**Calculated mean nearest-neighbour distance, formation energy and minimum optical phonon frequency of crystals of space group Cm**

Listed below are 13 crystals of space group Cm with their mean nearest-neighbour distance, formation energy and minimum optical phonon frequency. All values were computed with PET-OMat-S using UPET 0.3.1.

```
crystal      mean nearest-neighbour distance (Å)  formation energy (eV/atom)  min. optical phonon at Γ (cm⁻¹)
Bi3As                                       2.91                        0.02                             48.7
Cd3Pb2TeSe4                                 2.75                       -0.48                             19.4
Ge3Sn2Se4S                                  2.63                       -0.29                           -106.0
TiNbSiGe                                    2.61                       -0.40                             77.8
Fe3CoNi3                                    2.48                       -0.01                            140.5
Si7Ge4Sn3                                   2.45                        0.09                             45.4
Cd3Cu3SeS5                                  2.36                       -0.33                             36.7
Si6Sn5C                                     2.35                        0.27                             29.5
GaInAsN                                     2.19                       -0.04                             49.1
FeCo2NiB2                                   2.12                       -0.26                            125.8
YAlIn2N4                                    2.05                       -0.64                             88.7
Ta3Si3C5                                    1.93                        0.15                             98.3
VMoH                                        1.80                       -0.10                            174.9
```

- No clear relation between formation energy and mean nearest-neighbour distance appears in this table.
- Si6Sn5C has the highest formation energy in the table, 0.27 eV/atom. The lowest is that of YAlIn2N4, -0.64 eV/atom.
- Crystals that contain selenium (3 in the table) average -0.37 eV/atom in formation energy, against -0.09 eV/atom for the others.

In the table of phonon frequencies, negative values denote imaginary frequencies. An imaginary frequency indicates that the structure is not stable in this form. These results do not establish that every crystal listed can be made. Some of the crystals exist only on paper.